Calculated density of states near the Fermi level and volume per atom of crystals of space group P3m1

The following entries cover 19 crystals of space group P3m1. Their density of states near the Fermi level and volume per atom are calculated values, obtained with PBE in GPAW.

| crystal | DOS within 0.2 eV of the Fermi level (states/eV per atom) | volume per atom (Å³) |
|---|---|---|
| TiCrN2 | 0.66 | 11.50 |
| Rb5Hg3 | 0.66 | 63.22 |
| Ni2Pd2Te2SeS | 0.58 | 18.26 |
| InCuSnBi | 0.51 | 25.98 |
| TaGe2Pb2C | 0.47 | 22.80 |
| TaC | 0.46 | 14.06 |
| CrRuN2 | 0.44 | 10.98 |
| InAuPdGe | 0.41 | 20.17 |
| HfSi2Ge2C | 0.40 | 16.73 |
| CoNiRuSi6 | 0.37 | 13.84 |
| Sr2In2SnPb | 0.30 | 33.65 |
| ZnHgBiCl | 0.24 | 33.72 |
| Al2GaAsN2 | 0.19 | 14.25 |
| CdGeBiN | 0.16 | 24.07 |
| Si6GePb | 0.15 | 23.01 |
| GeSn | 0.13 | 29.98 |
| In3PN2 | 0.12 | 19.09 |
| HfTiSnN3 | 0.10 | 13.66 |
| Si5GeSn2 | 0.06 | 24.46 |

Of the crystals listed, Rb5Hg3 has the largest volume per atom, at 63.22 Å³, and CrRuN2 the smallest, at 10.98 Å³. The volume per atom and the density of states near the Fermi level show no clear relation in this table. TaC and Al2GaAsN2 have almost the same volume per atom (14.06 Å³ and 14.25 Å³), but their densities of states near the Fermi level differ clearly: 0.46 states/eV per atom against 0.19 states/eV per atom. Among the entries, 6 crystals contain nitrogen. Their mean volume per atom is 15.59 Å³, while that of the others is 26.14 Å³.